### Overview of the mean nearest-neighbour distances of crystals of space group R-3m

For 7 crystals of space group R-3m, I calculated the mean nearest-neighbour distances with PBE as implemented in GPAW 26.7.0. The results are collected in the following table. Note on the mean atomic mass: it follows from the formula and does not depend on the calculations.

| crystal | mean nearest-neighbour distance (Å) | mean atomic mass (u) |
|---|---|---|
| Ta3Nb2Ru3 | 2.761 | 128.98 |
| CsRbI2 | 3.802 | 118.04 |
| CdSnAs2 | 2.856 | 95.24 |
| Fe4Ni2Pt | 2.416 | 76.55 |
| Zn | 2.650 | 65.38 |
| Co7AgO8 | 2.030 | 40.52 |
| NaYO2 | 2.358 | 35.97 |

The mean nearest-neighbour distance and the mean atomic mass mostly rise together in this table: a larger mean nearest-neighbour distance usually goes with a higher mean atomic mass. This does not hold for CsRbI2 and Ta3Nb2Ru3. Although the mean nearest-neighbour distance of CsRbI2 is larger (3.802 Å compared with 2.761 Å), its mean atomic mass of 118.04 u is lower than the 128.98 u of Ta3Nb2Ru3.